# Films that contain palladium: surface energy and density of states near the Fermi level

What follows is a table of surface energy and density of states near the Fermi level for 11 films that contain palladium, computed with PBEsol in FLEUR.

```
crystal         crystal structure    film  surface energy (J/m²)  DOS within 0.2 eV of the Fermi level (states/eV per atom)
LiInAgPd(110)               F-43m   9.0 Å                    1.1                                                        0.5
LiPd(110)               CsCl type   4.2 Å                    1.1                                                        0.5
CoPdSn2(10-10)              P-3m1  13.6 Å                    1.2                                                        0.6
AlPd(110)               CsCl type   8.6 Å                    1.4                                                        0.4
GdPd3(111)             Cu3Au type   7.1 Å                    1.5                                                        0.4
TiPd3(111)             Cu3Au type   8.9 Å                    1.9                                                        0.5
Fe2PdPt(110)                 Pmmm   8.7 Å                    2.1                                                        0.9
NiPd(110)                  P4/mmm   9.4 Å                    2.1                                                        1.6
Fe3Pd(111)             Cu3Au type   4.2 Å                    2.2                                                        1.3
PdRh(110)                  P4/mmm   9.6 Å                    2.3                                                        1.8
Pd2Ir(010)                   Cmmm  17.4 Å                    2.8                                                        1.6
```

There is a tendency for density of states near the Fermi level and surface energy to rise together: where the density of states near the Fermi level is higher, the surface energy is usually higher too. LiInAgPd(110) goes against this: its density of states near the Fermi level is higher than that of AlPd(110) (0.5 states/eV per atom against 0.4 states/eV per atom), yet its surface energy is lower, 1.1 J/m² against 1.4 J/m².